## Young's modulus, density and elastic constant C33 of crystals of space group P4/nmm

UPET 0.3.1 was used with PET-OMAD-S to calculate Young's modulus, density and elastic constant C33. The calculations cover 15 crystals of space group P4/nmm. The table below gives the results.

| crystal | Young's modulus (GPa) | density (g/cm³) | C33 (GPa) |
|---|---|---|---|
| CsKS | 19.20 | 3.265 | 30.48 |
| RbCdSb | 28.90 | 5.361 | 29.44 |
| KMgBi | 30.99 | 4.582 | 30.54 |
| WS3 | 31.53 | 4.083 | 10.19 |
| NaFeAs | 76.44 | 4.961 | 56.06 |
| SrZnAsF | 78.98 | 5.496 | 73.37 |
| CaMgSi | 89.97 | 2.254 | 91.95 |
| CrWO6 | 108.83 | 4.908 | 22.78 |
| ScCuAs2 | 137.30 | 6.557 | 134.93 |
| HfSiSe | 184.77 | 8.977 | 148.21 |
| HfTaN | 189.10 | 14.610 | 209.97 |
| HfSiS | 215.13 | 8.149 | 234.86 |
| WO3 | 240.25 | 6.918 | 213.81 |
| HfSiO | 270.10 | 9.656 | 438.87 |
| ScInN2 | 280.04 | 6.566 | 289.73 |

In this table, a higher elastic constant C33 tends to go with a higher Young's modulus. The tendency has exceptions. The tendency does not hold for every pair. For CsKS, the elastic constant C33 is higher than for WS3 (30.48 GPa and 10.19 GPa), but the Young's modulus is lower (19.20 GPa and 31.53 GPa). Averaged over the 4 crystals that contain hafnium, the Young's modulus is 214.78 GPa. Averaged over the others, it is 102.04 GPa.